The values below are net spin moment per atom and density of states near the Fermi level of 9 crystals of space group P4/nmm, computed with PBE as implemented in VASP. A prior relaxation with PBEsol provided the crystal structures for these calculations. The column for mean atomic mass is derived from the formula alone.

| crystal | net moment per atom (μB) | mean atomic mass (u) | DOS within 0.2 eV of the Fermi level (states/eV per atom) |
|---|---|---|---|
| Mn2Sb | 1.63 | 77.2 | 0.9 |
| VMnAs | 0.78 | 60.3 | 1.1 |
| LaCrBiO | 0.68 | 104.0 | 0.5 |
| LaCrSbO | 0.64 | 82.2 | 0.4 |
| CaMnSi | 0.61 | 41.0 | 0.7 |
| MnAlGe | 0.59 | 51.5 | 0.5 |
| LaCrAsO | 0.58 | 70.5 | 0.3 |
| LaCrPO | 0.54 | 59.5 | 0.3 |
| YCrAsS | 0.00 | 62.0 | 0.3 |

The net spin moment per atom ranges from 0.00 μB for YCrAsS to 1.63 μB for Mn2Sb. The net spin moment per atom generally follows the density of states near the Fermi level: a higher density of states near the Fermi level mostly comes with a larger net spin moment per atom. CaMnSi has a higher density of states near the Fermi level than LaCrBiO (0.7 states/eV per atom against 0.5 states/eV per atom), yet its net spin moment per atom is smaller: 0.61 μB against 0.68 μB. In the series LaCrPO 0.54 μB, LaCrAsO 0.58 μB, LaCrSbO 0.64 μB, LaCrBiO 0.68 μB, one element moves down its group, and the net spin moment per atom rises at each step.